Point defects in crystals that contain zirconium: computed gap between filled and empty levels and maximum atomic spin moment

We calculated gap between filled and empty levels and maximum atomic spin moment for 11 point defects in crystals that contain zirconium with HSE06 in the unnamed code, and the results are collected in the table below. We did not relax the structures in this step. That had already been done with r2SCAN.

```
crystal,crystal structure,defect,gap between filled and empty levels (eV),max. spin moment of an atom (μB)
ZrHf2Ni4Sb4,I-42m,"Co-doped, cell of 44 atoms",0.8,1.3
Zr3Hf3N4O6,Cm,"Zr vacancy (site 3 of 3), cell of 31 atoms",1.1,1.2
ZrHf3O8,Pmm2,"Hf vacancy (site 1 of 2), cell of 23 atoms",2.0,0.8
ZrHf2TiO8,I-4,"Ti vacancy, cell of 47 atoms",2.0,0.8
ZrHfTi2O8,Cm,"V-doped, cell of 36 atoms",3.0,0.8
ZrO2,Pca2_1,25% Ca,0.2,0.7
Ba4Zr3SnO12,P4/mmm,"Zr vacancy (site 1 of 2), cell of 39 atoms",0.0,0.6
Zr3TiO8,P-43m,6.25% N,0.0,0.6
Ba2ZrO4,I4/mmm,"Sc-doped, cell of 35 atoms",0.4,0.4
ZrSiO4,I4_1/a,"B-doped, cell of 60 atoms",0.6,0.2
Ba4Zr3O10,I4/mmm,"Na-doped, cell of 34 atoms",0.0,0.2
```

If we split the table, the 5 crystals that contain hafnium come to 1.8 eV on average for gap between filled and empty levels, and the remaining ones to 0.2 eV. In most cases a larger gap between filled and empty levels goes along with a larger maximum atomic spin moment. The trend breaks for V-doped ZrHfTi2O8 and Co-doped ZrHf2Ni4Sb4. With 3.0 eV against 0.8 eV, the gap between filled and empty levels of V-doped ZrHfTi2O8 is larger, while its maximum atomic spin moment of 0.8 μB is smaller than the 1.3 μB of Co-doped ZrHf2Ni4Sb4.